Crystals of space group R3m: calculated density and volume per atom

For this exercise we take 9 crystals of space group R3m and tabulate their density and volume per atom, values that were calculated with PBE using the unnamed plane-wave code.

```
crystal       density (g/cm³)  volume per atom (Å³)
AlInP2                    3.6                 23.51
Al4SbAs2N                 3.8                 21.50
Al4In3Sb4As3              4.6                 29.83
K2Nb2Se3O3                4.7                 19.21
GaIn4As5                  5.3                 28.44
GaIn4Sb5                  5.4                 35.23
ZnHg4S5                   6.7                 25.47
GaIn4Bi5                  6.7                 38.90
AlCo8W3                  12.1                 12.04
```

In this set of crystals, knowing the density tells us little about the volume per atom. Dividing the mean atomic mass, in u, by the volume per atom, in Å³, and multiplying by 1.6605 gives the density in g/cm³. Of all the crystals in the table, AlCo8W3 has the highest density, 12.1 g/cm³, and AlInP2 the lowest, 3.6 g/cm³.

It should be kept in mind that such calculations cannot tell us whether every one of these crystals can be made. Some are known only on paper.